# Fermi velocity and density of states near the Fermi level of crystals that contain nitrogen: calculated values

Each row of the table is one of 13 crystals that contain nitrogen. The columns give Fermi velocity and density of states near the Fermi level, calculated with PBEsol and the program SIESTA 5.4.2.

\begin{tabular}{lrrr}
\hline
crystal & structure & mean Fermi velocity (×10⁵ m/s) & DOS within 0.2 eV of the Fermi level (states/eV per atom) \\
\hline
LaHfN2 & P4/mmm & 7.74 & 0.257 \\
TaMoN2 & P-3m1 & 6.27 & 0.388 \\
ZrWN2 & R-3m & 6.26 & 0.461 \\
NbMoN2 & P4/mmm & 5.70 & 0.604 \\
VWN2 & P-6m2 & 4.54 & 0.464 \\
WMoN & R3m & 4.11 & 0.538 \\
HfTiCN & P3m1 & 4.10 & 0.397 \\
NbVCN & P3m1 & 3.60 & 0.510 \\
VN & NiAs type & 2.81 & 0.456 \\
NbRuN2 & P-6m2 & 2.56 & 0.896 \\
TiCrCN & R3m & 2.55 & 0.702 \\
TiTaN2 & Imm2 & 2.54 & 0.652 \\
Fe2NF & R3m & 1.75 & 0.645 \\
\hline
\end{tabular}

The Fermi velocity ranges from 1.75 ×10⁵ m/s for Fe2NF to 7.74 ×10⁵ m/s for LaHfN2. So LaHfN2 has the highest value, and Fe2NF has the lowest. There is a general trend between the Fermi velocity and the density of states near the Fermi level. It is not strict, but a higher Fermi velocity mostly means a lower density of states near the Fermi level. An exception to the trend: NbMoN2 has a higher Fermi velocity than VN (5.70 ×10⁵ m/s against 2.81 ×10⁵ m/s), but a higher density of states near the Fermi level (0.604 states/eV per atom against 0.456 states/eV per atom). We find the same kind of exception for NbRuN2 and Fe2NF. Here NbRuN2 has the higher Fermi velocity, 2.56 ×10⁵ m/s compared with 1.75 ×10⁵ m/s. Its density of states near the Fermi level should then follow the tendency. Instead, the density of states near the Fermi level of NbRuN2 is higher, at 0.896 states/eV per atom compared with 0.645 states/eV per atom for Fe2NF.